### Table of ionisation energy, minimum direct gap and electron affinity for films that contain germanium

The table lists ionisation energy, minimum direct gap and electron affinity for 12 films that contain germanium. All values were calculated with WC in GPAW. The structures used here come from a prior relaxation with r2SCAN.

```
crystal,crystal structure,film,ionisation energy (eV),minimum direct gap (eV),electron affinity (eV)
SiGeO4(100),Cmmm,9.2 Å,7.758,2.52,5.24
Al2SiGeO7(010),Cm,11.8 Å,7.064,3.08,4.08
GePb2C(11-20),R3m,4.0 Å,4.348,0.50,3.88
Mg2Ge(111),antifluorite,11.0 Å,3.255,0.69,2.83
Si4GeSn(010),Imm2,"12.0 Å, H-capped",4.102,0.40,3.70
SiGe(010),Cm,"3.9 Å, H-capped",4.885,2.09,2.80
GeO2(0001),P3_221,5.7 Å,8.108,2.24,5.90
ZrGeO4(010),P2_1/c,9.3 Å,7.565,2.90,4.67
GeSnTeSe(11-20),R3m,4.2 Å,4.769,1.27,3.88
MgGeO3(001),Pnma,9.9 Å,6.791,1.99,4.82
Si3GeSn2(11-20),P3m1,"4.1 Å, H-capped",4.932,1.98,2.96
GePb3C2(11-20),P3m1,5.9 Å,4.034,0.48,3.63
```

Of all crystals in the table, Al2SiGeO7(010) has the largest minimum direct gap, with 3.08 eV. Si4GeSn(010) has the smallest, with 0.40 eV. Sorting by ionisation energy gives a rough picture of the minimum direct gap. Crystals with a higher ionisation energy mostly also have a larger minimum direct gap. Compare GeO2(0001) with Al2SiGeO7(010). The ionisation energy is 8.108 eV for GeO2(0001) and 7.064 eV for Al2SiGeO7(010), so it is higher for GeO2(0001). The minimum direct gap is 2.24 eV for GeO2(0001) and 3.08 eV for Al2SiGeO7(010), which is smaller for GeO2(0001). A further exception concerns Si4GeSn(010) and Mg2Ge(111). Of the two, Si4GeSn(010) has the higher ionisation energy: 4.102 eV compared with 3.255 eV. Yet the minimum direct gap of Si4GeSn(010) is smaller than that of Mg2Ge(111): 0.40 eV compared with 0.69 eV. Consider the 5 crystals that contain oxygen. Their minimum direct gap averages 2.55 eV. The remaining crystals average 1.06 eV.